### Table of effective electron mass, Young's modulus and Debye temperature for crystals that contain caesium

The table below lists the effective electron mass, Young's modulus and Debye temperature of 18 crystals that contain caesium, calculated with PBEsol in VASP.

```
crystal            structure  electron mass (mₑ)  Young's modulus (GPa)  elastic Debye temperature (K)
Cs2NiO2               I4/mmm               3.930                     27                         167.20
Cs2PdF6                Fm-3m               3.129                     19                         154.68
Cs2YAgCl6             P4/mmm               0.697                     27                         179.88
CsLi3F4                Pm-3m               0.622                     46                         322.24
Cs2TeCl6               Fm-3m               0.610                     16                         138.72
CsNa3Cl4               Pm-3m               0.431                     25                         216.07
CsBr               rock salt               0.367                     15                         113.20
Cs2SnBr5Cl              I4mm               0.366                     16                         120.94
Cs2HgTe2                Pbam               0.353                     12                          88.60
CsBaBr3                 Pnma               0.345                     16                         118.31
CsAu3Se2               P-3m1               0.327                     16                          94.04
CsMnH3      cubic perovskite               0.322                     73                         353.09
CsRbIBr               I4/mmm               0.292                     19                         127.06
Cs2HgSe              Heusler               0.281                     21                         116.21
Cs2AgBiBr6             Fm-3m               0.276                     26                         141.02
CsCdCl3     cubic perovskite               0.237                     42                         216.95
Cs2GePbCl6             Fm-3m               0.202                     32                         185.58
CsGeI3      cubic perovskite               0.070                     32                         157.49
```

The Young's modulus does not follow the effective electron mass in any clear way here. Of all entries, CsGeI3 has the smallest effective electron mass at 0.070 mₑ, and Cs2NiO2 the largest at 3.930 mₑ. CsAu3Se2 and CsMnH3 have nearly the same effective electron mass, 0.327 mₑ and 0.322 mₑ, but clearly different Young's moduli, 16 GPa and 73 GPa.